Formation energy and band gap of crystals that contain zinc

We calculated the formation energy and band gap of 18 crystals that contain zinc with HSE06, using VASP. The results are shown in the table below. Unlike the other columns, the mean atomic mass needs no calculation of this kind. We can work it out from the formula alone.

\begin{tabular}{lrrr}
\hline
crystal & mean atomic mass (u) & formation energy (eV/atom) & band gap (eV) \\
\hline
ZnBeO2 (I-42d) & 27 & -2.176 & 4.569 \\
ZnSiO3 (R3c) & 28 & -2.175 & 5.840 \\
ZnMoO4 (P2/c) & 38 & -1.833 & 3.745 \\
ZrZnN2 (P3m1) & 46 & -1.065 & 3.266 \\
ZnGeS3 (R-3) & 47 & -0.381 & 1.965 \\
ZnBeGeSnP4 (Aem2) & 49 & -0.224 & 1.216 \\
Zn2GaAgS4 (Ama2) & 55 & -0.734 & 1.513 \\
ZnBeSe2 (Pmc2\_1) & 58 & -0.879 & 3.444 \\
Zn3SnO (Pm-3m) & 66 & -0.137 & 0.000 \\
ZnGa4As4S (R3m) & 68 & -0.547 & 1.488 \\
ZnSiSbAs (Pc) & 73 & -0.140 & 1.340 \\
ZnCuAgSiSe4 (I-4) & 73 & -0.507 & 1.468 \\
ZnGeSbP (I2\_12\_12\_1) & 73 & -0.099 & 0.758 \\
Zn3Cd2Se4S (R3m) & 77 & -0.810 & 1.838 \\
ZnCuAgSnSe4 (P1) & 84 & -0.503 & 0.969 \\
Ba2ZnAsN (P2\_1/m) & 86 & -0.845 & 1.378 \\
Zn2AlCuTe4 (Aem2) & 91 & -0.551 & 1.815 \\
ZnHg2PbS4 (R3m) & 100 & -0.383 & 1.345 \\
\hline
\end{tabular}

Comparing any two crystals in the table, the one with the higher formation energy will usually have the smaller band gap. This is a general pattern rather than a rule without exceptions. We can see an exception when we compare ZnGeS3 with Ba2ZnAsN. ZnGeS3 has the higher formation energy (-0.381 eV/atom against -0.845 eV/atom), and yet its band gap of 1.965 eV is larger than the 1.378 eV of Ba2ZnAsN.